**Results for crystals that contain germanium: formation energy, minimum optical phonon frequency and volume per atom**

This entry gives the calculated formation energy, minimum optical phonon frequency and volume per atom for 12 crystals that contain germanium, obtained with PET-MAD-S 1.6 in UPET 0.3.1.

| crystal | structure | formation energy (eV/atom) | min. optical phonon at Γ (cm⁻¹) | volume per atom (Å³) |
|---|---|---|---|---|
| Ba2SiGeF12 | C2/m | −3.630 | −49.4 | 13.5 |
| KNaGeF6 | F-43m | −2.972 | 46.0 | 14.7 |
| MgAg2GeSe4 | I-4 | −0.548 | 22.7 | 25.8 |
| PtIrGe2 | Pmc2_1 | −0.422 | 49.5 | 16.1 |
| ZnGeSeS | Pmm2 | −0.405 | −87.6 | 21.0 |
| K2Ge2SbP | P3m1 | −0.344 | 43.4 | 28.6 |
| GeBi2Te4 | I-4m2 | −0.066 | −102.8 | 33.7 |
| SiGe3 | P-4m2 | 0.003 | 93.3 | 22.1 |
| Zn2Ga5Ge | P3m1 | 0.089 | 21.9 | 19.7 |
| GeSn2Pb | R3m | 0.110 | 30.0 | 34.0 |
| Si4GeSn3 | R3m | 0.174 | 36.0 | 25.6 |
| GePb3 | P-4m2 | 0.217 | 25.0 | 36.6 |

The formation energy ranges from −3.630 eV/atom for Ba2SiGeF12 to 0.217 eV/atom for GePb3. As a rule, the formation energy is higher where the volume per atom is larger, with some exceptions.

MgAg2GeSe4 runs against this trend. Its volume per atom is larger than that of Zn2Ga5Ge (25.8 Å³ against 19.7 Å³), yet its formation energy is lower (−0.548 eV/atom against 0.089 eV/atom). Likewise, GeBi2Te4 has a larger volume per atom than Si4GeSn3 (33.7 Å³ against 25.6 Å³) and still a lower formation energy (−0.066 eV/atom against 0.174 eV/atom).

The table lists imaginary frequencies as negative numbers. Any such entry means that the structure is unstable in this form.